Below are 14 boron-doped crystals. For each one, the table gives change in volume per atom and substitution energy. The values come from r2SCAN calculations in the unnamed plane-wave code.

| crystal | crystal structure | defect | change in volume (%) | substitution energy (eV) |
|---|---|---|---|---|
| CN | Pnnm | B-doped, cell of 32 atoms | 1.33 | -1.9 |
| HfNbAlC | P-3m1 | B-doped, cell of 32 atoms | 1.00 | 1.6 |
| V3GeN | Cmcm | B-doped, cell of 30 atoms | 0.56 | 1.9 |
| HfTa2Nb2C5 | R3m | B-doped, cell of 30 atoms | 0.54 | 0.1 |
| Hf2TiC3 | I4/mmm | B-doped, cell of 30 atoms | 0.70 | 1.5 |
| CrMoCN | P-6m2 | B-doped, cell of 32 atoms | 0.60 | 0.3 |
| InCuSiSe4 | I-4 | B-doped, cell of 35 atoms | -1.42 | 1.7 |
| Zr3InN2 | P6_3/mmc | B-doped, cell of 36 atoms | 1.32 | 2.1 |
| BeAg2SiS4 | I-4 | B-doped, cell of 40 atoms | -2.16 | 2.0 |
| MoSi5C6 | Cm | B-doped, cell of 36 atoms | 0.73 | 0.4 |
| Si7Ge | Pm | B-doped, cell of 32 atoms | -2.82 | 0.8 |
| ZrTi4N5 | R-3m | B-doped, cell of 40 atoms | 0.85 | 2.5 |
| MoSi2 | P6_222 | B-doped, cell of 27 atoms | -1.51 | 1.3 |
| Si2GeC | R3m | B-doped, cell of 64 atoms | 0.40 | -1.5 |

The substitution energy ranges from -1.9 eV for B-doped CN to 2.5 eV for B-doped ZrTi4N5. Is change in volume per atom related to substitution energy in this table? Not in any clear way. Group the crystals. 7 of them contain carbon, with a mean substitution energy of 0.1 eV. The others give a mean of 1.8 eV.

We treat neutral defects only. Atoms are exchanged with the pure elements.